### Computed gap between filled and empty levels and distance to the site's neighbours for point defects in crystals that contain oxygen

For 10 point defects in crystals that contain oxygen, we calculated the gap between filled and empty levels and distance to the site's neighbours with r2SCAN, using VASP 6.6.1. The results are collected in the table below.

| crystal | crystal structure | defect | gap between filled and empty levels (eV) | mean distance to neighbours (Å) |
|---|---|---|---|---|
| Mg2ZnO3 | P3m1 | 8.33% Al | 0.000 | 1.8046 |
| GeO2 | rutile | N-doped, cell of 24 atoms | 1.699 | 1.9208 |
| K2BaMgP2O8 | P-3m1 | Sn-doped, cell of 42 atoms | 0.932 | 1.9366 |
| FeBO3 | R-3c | Co-doped, cell of 40 atoms | 0.000 | 1.9839 |
| ZnSnO3 | R32 | Mg-doped, cell of 40 atoms | 1.969 | 2.1148 |
| LaYAl2O6 | R32 | Zr-doped, cell of 40 atoms | 0.000 | 2.2081 |
| SrTiO3 | I4/mcm | S-doped, cell of 40 atoms | 1.962 | 2.2942 |
| Y2Ti2O7 | Fd-3m | S-doped, cell of 44 atoms | 3.414 | 2.5010 |
| La2TaNbO8 | C2 | Sr-doped, cell of 24 atoms | 0.000 | 2.5632 |
| K2TaNbO6 | Fm-3m | Ba-doped, cell of 40 atoms | 0.000 | 2.8192 |

Sorting the crystals by gap between filled and empty levels does not bring any clear order into their distances to the site's neighbours.